# Calculated minimum direct gap, electron affinity and ionisation energy of films that contain potassium

The following 9 films that contain potassium were calculated with SCAN, using VASP 6.6.1. For each crystal the table shows the minimum direct gap, electron affinity and ionisation energy. All structures used here were first relaxed with PBE.

```
crystal        crystal structure    film  minimum direct gap (eV)  electron affinity (eV)  ionisation energy (eV)
KBiO3(11-20)                R-3c   6.0 Å                    0.375                    5.63                   6.004
KSbSe2(001)                 P2/c  18.8 Å                    1.217                    3.88                   5.092
KInTe2(101)               I4/mcm  11.3 Å                    1.636                    3.50                   5.021
KAg3Se2(110)                C2/m   8.5 Å                    2.352                    3.03                   5.198
KBrO3(11-20)                 R3m  12.1 Å                    4.560                    2.33                   6.894
RbKIBr(110)               P4/mmm  14.1 Å                    4.601                    1.45                   6.055
CsKBr2(11-20)               R-3m   9.9 Å                    4.441                    1.29                   5.733
KCl(110)               rock salt  13.5 Å                    5.059                    1.06                   6.117
CsKF2(110)                P4/mmm  11.7 Å                    5.215                    0.37                   5.581
```

Of all the crystals listed, KBiO3(11-20) has the largest electron affinity, at 5.63 eV. The smallest value belongs to CsKF2(110), at 0.37 eV. Crystals with a larger minimum direct gap mostly have a smaller electron affinity, though this is a tendency and not a strict rule. Compare KBrO3(11-20) with CsKBr2(11-20). Although KBrO3(11-20) has the larger minimum direct gap (4.560 eV versus 4.441 eV), its electron affinity of 2.33 eV is larger than the 1.29 eV of CsKBr2(11-20).